Calculated change in volume per atom, distance to the site's neighbours and density of states near the Fermi level of point defects in crystals that contain tin

Each of the 6 point defects in crystals that contain tin in the table has its change in volume per atom, distance to the site's neighbours and density of states near the Fermi level from a calculation with AM05, run in VASP.

```
crystal,crystal structure,defect,change in volume (%),mean distance to neighbours (Å),DOS within 0.4 eV of the Fermi level (states/eV per atom)
SiGe2Sn,R3m,"Sb-doped, cell of 28 atoms",0.5,2.650,0.2
Ge4Sn,I-4m2,6.25% Sb,3.3,2.754,0.2
Ge3Sn,P3m1,16.7% P,-2.0,2.529,0.2
Au5Sn,R32,"Re-doped, cell of 24 atoms",-2.0,2.842,0.4
BaSn5,P6/mmm,20% Ge,-4.4,2.960,0.5
LaSn3,Cu3Au type,"As-doped, cell of 32 atoms",-0.9,3.301,0.6
```

For the density of states near the Fermi level, the mean is 0.2 states/eV per atom over the 3 crystals that contain germanium and 0.5 states/eV per atom over all others. The distance to the site's neighbours and the density of states near the Fermi level tend to rise together: a larger distance to the site's neighbours usually comes with a higher density of states near the Fermi level.